**Outward shift of the neighbours and maximum shift of a host atom calculated for germanium vacancies**

GPAW 26.7.0 calculations at the PBEsol level were carried out for 10 germanium vacancies, and the resulting outward shift of the neighbours and maximum shift of a host atom are tabulated below.

<table>
<tr><th>crystal</th><th>crystal structure</th><th>defect</th><th>mean outward shift of neighbours (Å)</th><th>max. shift of a host atom (Å)</th></tr>
<tr><td>Ge3SnO8</td><td>Immm</td><td>Ge vacancy (site 2 of 2), cell of 35 atoms</td><td>0.10</td><td>0.208</td></tr>
<tr><td>Si2Ge</td><td>P3m1</td><td>Ge vacancy (site 2 of 2), cell of 23 atoms</td><td>-0.61</td><td>2.034</td></tr>
<tr><td>Si2GeSnC2</td><td>P3m1</td><td>Ge vacancy, cell of 23 atoms</td><td>-0.44</td><td>0.490</td></tr>
<tr><td>SiGe4</td><td>Imm2</td><td>Ge vacancy (site 3 of 5), cell of 29 atoms</td><td>-0.53</td><td>0.976</td></tr>
<tr><td>Si2Ge3Sn</td><td>P3m1</td><td>Ge vacancy (next to 1 Si and 3 Sn), cell of 23 atoms</td><td>-0.36</td><td>0.415</td></tr>
<tr><td>Si5Ge7</td><td>P3m1</td><td>Ge vacancy (site 2 of 7), cell of 47 atoms</td><td>-0.36</td><td>0.400</td></tr>
<tr><td>Si2GeO6</td><td>C2</td><td>Ge vacancy, cell of 35 atoms</td><td>-0.17</td><td>0.314</td></tr>
<tr><td>GeSb2Te3Se</td><td>–</td><td>Ge vacancy, sheet, cell of 27 atoms</td><td>-0.32</td><td>0.329</td></tr>
<tr><td>Si3Ge3N8</td><td>C2</td><td>Ge vacancy (site 2 of 2), cell of 27 atoms</td><td>-0.02</td><td>0.096</td></tr>
<tr><td>Ge7C</td><td>P3m1</td><td>Ge vacancy (site 5 of 7), cell of 31 atoms</td><td>-0.47</td><td>0.553</td></tr>
</table>

Crystals with a larger outward shift of the neighbours tend to have a smaller maximum shift of a host atom. This tendency is not followed by the Ge vacancy in Ge3SnO8 and the Ge vacancy in Si3Ge3N8. Although the Ge vacancy in Ge3SnO8 has the larger outward shift of the neighbours (0.10 Å against -0.02 Å), its maximum shift of a host atom is larger (0.208 Å against 0.096 Å). Of all entries, the maximum shift of a host atom is largest for the Ge vacancy in Si2Ge (2.034 Å) and smallest for the Ge vacancy in Si3Ge3N8 (0.096 Å).